The table lists 9 crystals that contain gold with their formation energy, density and volume per atom. We calculated these values with r2SCAN, using VASP. The mean atomic mass is not a computed result. It follows directly from the chemical formula.

```
crystal             mean atomic mass (u)  formation energy (eV/atom)  density (g/cm³)  volume per atom (Å³)
AuBi3 (P4/mmm)                    205.98                       0.153           11.021                31.035
CuAg3Au8 (C222)                   163.58                       0.106           13.821                19.653
AuPd (R-3m)                       151.69                      −0.072           15.510                16.240
Au2HgSiSe4 (I-42m)                117.31                      −0.159            7.639                25.499
Au4AsP5 (Cm)                      101.77                      −0.166            8.613                19.621
Au2P3 (C2/m)                       97.37                      −0.173            8.440                19.157
AlGa3Au2 (Pn-3m)                  105.02                      −0.287            9.443                18.467
BaGaAu4 (P6/mmm)                  165.82                      −0.403           11.742                23.450
Ga2CuAuSe4 (I-4)                   89.48                      −0.477            6.418                23.153
```

Among these crystals, the density is highest for AuPd (15.510 g/cm³). It is lowest for Ga2CuAuSe4 (6.418 g/cm³). Crystals with a higher mean atomic mass tend to have a higher density. The trend is not strict. An exception appears for AuBi3 and AuPd. Their mean atomic masses are 205.98 u and 151.69 u, so the mean atomic mass of AuBi3 is higher. Their densities are 11.021 g/cm³ and 15.510 g/cm³, so the density of AuBi3 is lower. Density is mean atomic mass over volume per atom. For AuBi3, the mean atomic mass is larger than for AuPd, but the volume per atom is also larger, 31.035 Å³ against 16.240 Å³. The volume difference dominates. Hence AuBi3 is the less dense crystal. The comparison of Au2HgSiSe4 with Au4AsP5 gives another counterexample. For Au2HgSiSe4, the mean atomic mass is 117.31 u, and for Au4AsP5, it is 101.77 u. Despite the higher mean atomic mass, Au2HgSiSe4 has a density of 7.639 g/cm³, which is lower than the 8.613 g/cm³ of Au4AsP5. Of Au2HgSiSe4 and Au4AsP5, Au2HgSiSe4 has the heavier atoms, yet it is the less dense of the two. Its atoms take up more room, with a volume per atom of 25.499 Å³ against 19.621 Å³. Density is the mean atomic mass divided by the volume per atom. The larger volume per atom of Au2HgSiSe4 therefore accounts for the difference.